**Crystals that contain manganese compared by density of states near the Fermi level, transverse speed of sound, maximum atomic spin moment and product of resistivity and mean free path**

Below are 10 crystals that contain manganese. For each, density of states near the Fermi level, transverse speed of sound, maximum atomic spin moment and product of resistivity and mean free path were computed with PBE in VASP.

| crystal | DOS within 0.2 eV of the Fermi level (states/eV per atom) | transverse speed of sound (km/s) | max. spin moment of an atom (μB) | resistivity × mean free path (×10⁻¹⁶ Ω m²) |
|---|---|---|---|---|
| MnFe (CsCl type) | 1.19 | 3.41 | 1.64 | 5.60 |
| MnPt3 (Cu3Au type) | 0.81 | 2.29 | 3.81 | 7.72 |
| MnNi3 (Cu3Au type) | 1.01 | 3.26 | 3.26 | 7.96 |
| MnAl (P4/mmm) | 0.54 | 4.01 | 2.37 | 9.66 |
| MnS (rock salt) | 0.51 | 3.02 | 4.08 | 10.71 |
| MnCo2Si (Heusler) | 0.31 | 3.83 | 2.99 | 12.99 |
| MnTe (rock salt) | 0.64 | 2.12 | 4.15 | 13.72 |
| MnPtSb (half-Heusler) | 0.31 | 1.69 | 3.87 | 17.50 |
| MnPtAs (half-Heusler) | 0.28 | 1.34 | 3.81 | 19.38 |
| MnGaCo2 (Heusler) | 0.59 | 3.18 | 2.74 | 24.21 |

At the top for transverse speed of sound stands MnAl, with 4.01 km/s. At the bottom stands MnPtAs, with 1.34 km/s. Where the maximum atomic spin moment is larger, the transverse speed of sound is mostly lower. Compare MnS with MnPtAs. The maximum atomic spin moment is 4.08 μB for MnS and 3.81 μB for MnPtAs. The transverse speed of sound is 3.02 km/s and 1.34 km/s. So MnS has the larger maximum atomic spin moment and yet the higher transverse speed of sound. The 3 crystals that contain platinum have a mean transverse speed of sound of 1.77 km/s. The others average 3.26 km/s.